Below are 6 crystals of space group Amm2 that contain arsenic with their band gap, mean nearest-neighbour distance and lattice parameter b. All values come from rev-vdW-DF2 calculations run in Quantum ESPRESSO.

```
crystal  band gap (eV)  mean nearest-neighbour distance (Å)   b (Å)
InBAsN            0.75                                 1.74  4.2700
AlBAsN            1.43                                 1.68  4.0075
GaBAsN            1.45                                 1.69  3.9931
InB5As6           0.00                                 2.01  3.4931
AlB5As6           0.00                                 1.99  3.4799
ScB5As6           0.00                                 2.05  3.4256
```

The band gap and the mean nearest-neighbour distance tend to move in opposite directions: where the band gap is larger, the mean nearest-neighbour distance is usually smaller. GaBAsN and AlBAsN break the pattern. GaBAsN has the larger band gap, 1.45 eV to 1.43 eV, but its mean nearest-neighbour distance is larger, 1.69 Å to 1.68 Å. At the two ends of the mean nearest-neighbour distance range are ScB5As6, with 2.05 Å, and AlBAsN, with 1.68 Å.